## Calculated Fermi velocity and formation energy for crystals that contain zirconium

Below are 6 crystals that contain zirconium. For each, the Fermi velocity and formation energy were calculated with r2SCAN+rVV10, using the unnamed plane-wave code.

```json
[
  {"crystal": "ZrCu (Cmcm)", "mean Fermi velocity (×10⁵ m/s)": 2.6, "formation energy (eV/atom)": -0.14},
  {"crystal": "ZrNi (Cmcm)", "mean Fermi velocity (×10⁵ m/s)": 3.5, "formation energy (eV/atom)": -0.46},
  {"crystal": "ZrAg (Cmcm)", "mean Fermi velocity (×10⁵ m/s)": 3.5, "formation energy (eV/atom)": 0.01},
  {"crystal": "ZrWGe2 (P-6m2)", "mean Fermi velocity (×10⁵ m/s)": 3.9, "formation energy (eV/atom)": 0.01},
  {"crystal": "ZrWSi2 (P-6m2)", "mean Fermi velocity (×10⁵ m/s)": 4.2, "formation energy (eV/atom)": -0.21},
  {"crystal": "ZrAg (P4/nmm)", "mean Fermi velocity (×10⁵ m/s)": 5.1, "formation energy (eV/atom)": -0.13}
]
```

At the top of the range lies ZrAg (P4/nmm), with a Fermi velocity of 5.1 ×10⁵ m/s. At the bottom lies ZrCu, with 2.6 ×10⁵ m/s. For these crystals, the Fermi velocity and the formation energy appear to be unrelated.